# Computed formation energy and volume per atom: crystals that contain yttrium

For this exercise we took 13 crystals that contain yttrium and calculated their formation energy and volume per atom with PET-OMat-S, using UPET. The results are in the table. Unlike the other columns, the mean atomic mass needed no calculation. We worked it out from the formula.

```
crystal,mean atomic mass (u),formation energy (eV/atom),volume per atom (Å³)
BaY2Zr (P-6m2),101.6,0.233,33.831
Na3YCl6 (R-3),37.1,-2.184,27.563
YGa3Te4 (I422),101.1,-0.454,26.879
YGe2 (P6/mmm),78.1,-0.499,21.899
Y2GaP3 (P-6m2),56.7,-0.870,21.414
YNiSb (half-Heusler),89.8,-0.905,21.383
YCu2Ge2 (I4/mmm),72.3,-0.515,16.976
YZrFe4 (F-43m),67.3,-0.153,15.107
Y4Sc3InN8 (P2/m),44.8,-1.559,13.316
YScAl2Ga4N8 (I-4m2),36.2,-0.900,12.621
YSc3InN5 (Cm),40.9,-1.449,12.477
YSc4N5 (Immm),33.9,-1.895,12.191
YScGa2N4 (P2/m),41.2,-0.875,11.460
```

As a rule, a larger volume per atom went along with a higher mean atomic mass in this table. The rule was a tendency, and it had exceptions. Not all crystals followed this. Compared with YCu2Ge2, Na3YCl6 had a larger volume per atom, 27.563 Å³ against 16.976 Å³, and still a lower mean atomic mass, 37.1 u against 72.3 u. The tendency did not hold for YScAl2Ga4N8 and YScGa2N4 either. Although YScAl2Ga4N8 had a larger volume per atom (12.621 Å³, compared with 11.460 Å³ for YScGa2N4), its mean atomic mass (36.2 u) was lower than that of YScGa2N4 (41.2 u). The volume per atom was largest for BaY2Zr at 33.831 Å³ and smallest for YScGa2N4 at 11.460 Å³. Among the crystals, 5 contain scandium. Their mean volume per atom was 12.413 Å³, while the others had a mean volume per atom of 23.131 Å³.